We run PBE calculations in CP2K 2026.2 on 13 crystals of space group I4/mmm and collect their density of states near the Fermi level and Fermi velocity in the table below. The structures we start from come out of an earlier relaxation with PBEsol, not with the method used here. The mean atomic mass in the table doesn't come from the calculations. We get it straight from the formula.

```
crystal  DOS within 0.2 eV of the Fermi level (states/eV per atom)  mean atomic mass (u)  mean Fermi velocity (×10⁵ m/s)
Ti2Ag                                                         0.77                 67.87                             3.1
VIr3                                                          0.73                156.90                             4.2
TaRe2                                                         0.66                184.46                             6.5
Zr2Ag                                                         0.64                 96.77                             4.2
Ti2Pd                                                         0.61                 67.38                             4.2
TiAu2                                                         0.55                147.27                             2.3
W2Mo                                                          0.52                154.54                             7.3
Hf2Ag                                                         0.41                154.95                             4.7
NbW2                                                          0.40                153.53                             8.4
Hf2Au                                                         0.36                184.65                             5.0
NbSi2                                                         0.31                 49.69                             6.8
MnAu2                                                         0.30                149.63                             8.6
Pt2Si                                                         0.25                139.41                            10.4
```

Density of states near the Fermi level and Fermi velocity tend to pull in opposite directions here: a higher density of states near the Fermi level usually comes with a lower Fermi velocity. Take VIr3 and TiAu2. The density of states near the Fermi level of VIr3 is higher, 0.73 states/eV per atom against 0.55 states/eV per atom, but its Fermi velocity, 4.2 ×10⁵ m/s, is higher than that of TiAu2, 2.3 ×10⁵ m/s. Now look at W2Mo and Hf2Au, which give another exception. The density of states near the Fermi level of W2Mo is higher (0.52 states/eV per atom versus 0.36 states/eV per atom), but its Fermi velocity comes out higher than that of Hf2Au (7.3 ×10⁵ m/s versus 5.0 ×10⁵ m/s). The Fermi velocity runs from 2.3 ×10⁵ m/s for TiAu2 up to 10.4 ×10⁵ m/s for Pt2Si.